A look at surface energy and mean nearest-neighbour distance in films with (001) faces that contain oxygen

Here are 11 films with (001) faces that contain oxygen, with their surface energy and mean nearest-neighbour distance as calculated with MACE-MPA-0 using MACE.

```
crystal         crystal structure    film  surface energy (J/m²)  mean nearest-neighbour distance (Å)
GeO2(001)                    Pa-3   4.8 Å                    1.0                               1.7690
AlGaO3(001)                  C2/m  11.1 Å                    1.0                               1.8045
ScAlO3(001)                  Pnma   5.0 Å                    1.5                               1.8852
NaScSi2O6(001)               C2/c  10.3 Å                    1.2                               1.7220
TiO2(001)                    Pnma  13.6 Å                    0.8                               1.8718
HfSnO4(001)                  P2/c   7.9 Å                    1.2                               2.0609
GaInO3(001)                  C2/m  17.9 Å                    1.3                               1.9186
IrO2(001)                  rutile   9.5 Å                    2.2                               1.9365
Sr2ZrHfO6(001)             P2_1/c   8.8 Å                    1.2                               2.1273
Ba2RuO4(001)               I4/mmm  20.4 Å                    0.3                               2.2478
SrZrO3(001)                  Pnma  11.7 Å                    1.0                               2.1448
```

Whatever connection there may be between surface energy and mean nearest-neighbour distance, it does not show up in these numbers. IrO2(001) tops the list for surface energy with 2.2 J/m², while Ba2RuO4(001) comes last with 0.3 J/m².